Using PBEsol in SIESTA, we calculate the mean nearest-neighbour distance, density of states near the Fermi level and density for each of 14 crystals that contain germanium. The table shows the values.

```
crystal        structure  mean nearest-neighbour distance (Å)  DOS within 0.2 eV of the Fermi level (states/eV per atom)  density (g/cm³)
Sr2Au2SiGe          Pmm2                               2.7679                                                        0.5             7.66
GeSnC               Imm2                               2.1694                                                        0.3             6.42
Co2SiGe           Pmc2_1                               2.2907                                                        0.7             7.51
ZrNiSiGe              Pm                               2.4531                                                        0.5             6.75
V3Ge               Pm-3n                               2.4315                                                        1.5             7.10
CoNi3Si2Ge2           Pm                               2.2951                                                        0.3             7.33
SiGe                Iba2                               2.3930                                                        0.2             4.25
NiGe               P2_13                               2.4467                                                        0.4             8.53
ZrTiSi2Ge2          F222                               2.6417                                                        0.4             5.89
SiGe2Sn             P3m1                               2.4866                                                        0.0             4.80
Cu2GeSe3            Imm2                               2.4028                                                        0.2             5.49
Zn2Ge        cubic Laves                               2.7094                                                        0.3             7.10
Au4Si3Ge3          P-6m2                               2.6175                                                        0.4             9.48
Ge3Sn                R3m                               2.5282                                                        0.1             5.31
```

In most cases, a higher density of states near the Fermi level goes with a higher density. The tendency does not hold for V3Ge and Au4Si3Ge3. Although V3Ge has the higher density of states near the Fermi level of the two, 1.5 states/eV per atom against 0.4 states/eV per atom, its density of 7.10 g/cm³ is lower than the 9.48 g/cm³ of Au4Si3Ge3. A second exception involves ZrNiSiGe and CoNi3Si2Ge2: ZrNiSiGe has the higher density of states near the Fermi level (0.5 states/eV per atom against 0.3 states/eV per atom), yet its density is lower than that of CoNi3Si2Ge2 (6.75 g/cm³ against 7.33 g/cm³). Of all entries, Au4Si3Ge3 shows the highest density (9.48 g/cm³) and SiGe the lowest density (4.25 g/cm³). For the remaining crystals the mean density is 7.01 g/cm³, while for the 3 that contain tin it is 5.51 g/cm³.